Calculated values of the density and mean nearest-neighbour distance are presented for 15 crystals that contain silicon. The calculations were carried out with VASP at the PBEsol level. The mean atomic mass is not a calculated quantity but follows directly from the chemical formula.

```
crystal      structure  density (g/cm³)  mean nearest-neighbour distance (Å)  mean atomic mass (u)
Si5Ge6Sn3          R3m              4.6                                 2.45                  66.6
Hf5W3Si6Ge2       Pmm2             11.1                                 2.64                 109.9
IrSi              Pnma             13.0                                 2.41                 110.2
MoSiGe            Pnma              7.4                                 2.53                  65.6
CoNiSi4           Pmmn              5.0                                 2.29                  38.3
SiGe8SnC2           Cm              5.4                                 2.20                  62.7
Ni3Pt3Si5Ge         Pm             10.3                                 2.40                  81.2
TaSi4Ge5         I-4m2              5.0                                 2.41                  65.6
ZnSiSbP           Pmm2              4.5                                 2.39                  61.5
MgCu2SiO4        P-3m1              4.8                                 1.84                  30.4
ZrHfSiSnSe8       Pmmm              5.8                                 2.57                  87.4
VCo6Si3Ge3        P6mm              7.7                                 2.35                  54.4
HfSi4C5           P3m1              5.1                                 1.92                  35.1
TiTa3Si8          C222              7.9                                 2.54                  67.9
CoReSi2           P2_1             10.2                                 2.32                  75.3
```

A larger mean nearest-neighbour distance is, for the most part, accompanied by a higher mean atomic mass. Comparing MoSiGe with Ni3Pt3Si5Ge illustrates a departure from the trend. With a mean nearest-neighbour distance of 2.53 Å against 2.40 Å, MoSiGe might be expected to follow the pattern, yet its mean atomic mass of 65.6 u is lower than the 81.2 u found for Ni3Pt3Si5Ge. Hf5W3Si6Ge2 shows the largest mean nearest-neighbour distance of the set (2.64 Å). At the other end lies MgCu2SiO4, with 1.84 Å. These calculations give no indication of whether each crystal can be synthesised, and some of them have so far been proposed only on paper.